In this round I calculated work function, surface energy and density of states near the Fermi level for 9 films with (11-20) faces using SIESTA with PBE, and I list the values here.

```
crystal          crystal structure    film  work function (eV)  surface energy (J/m²)  DOS within 0.2 eV of the Fermi level (states/eV per atom)
TaN(11-20)                 WC type  10.3 Å               4.004                   3.30                                                      0.436
NbVN2(11-20)                 P-6m2   8.6 Å               3.675                   2.94                                                      0.647
ZrHfNbN3(11-20)               P3m1   4.8 Å               3.098                   2.62                                                      0.491
FeNi2Pt(11-20)               P-6m2   7.9 Å               4.252                   2.32                                                      1.102
TaFeN2(11-20)                P-6m2   5.9 Å               3.488                   1.68                                                      0.728
PdRuSi4(11-20)                R-3m   8.1 Å               4.503                   1.19                                                      0.419
AlAg(11-20)                   R-3m   8.9 Å               4.125                   0.95                                                      0.403
SrLa(11-20)                WC type   7.7 Å               1.337                   0.75                                                      1.976
InBP2(11-20)                  P3m1   5.4 Å               4.795                   0.24                                                      0.287
```

As far as I can see, the density of states near the Fermi level tends to run against the work function: where the work function is larger, the density of states near the Fermi level is usually lower. The trend does not hold for FeNi2Pt(11-20) and ZrHfNbN3(11-20). Although the work function of FeNi2Pt(11-20) is larger (4.252 eV compared with 3.098 eV), its density of states near the Fermi level of 1.102 states/eV per atom is higher than the 0.491 states/eV per atom of ZrHfNbN3(11-20). I find the largest work function for InBP2(11-20), at 4.795 eV, and the smallest work function for SrLa(11-20), at 1.337 eV.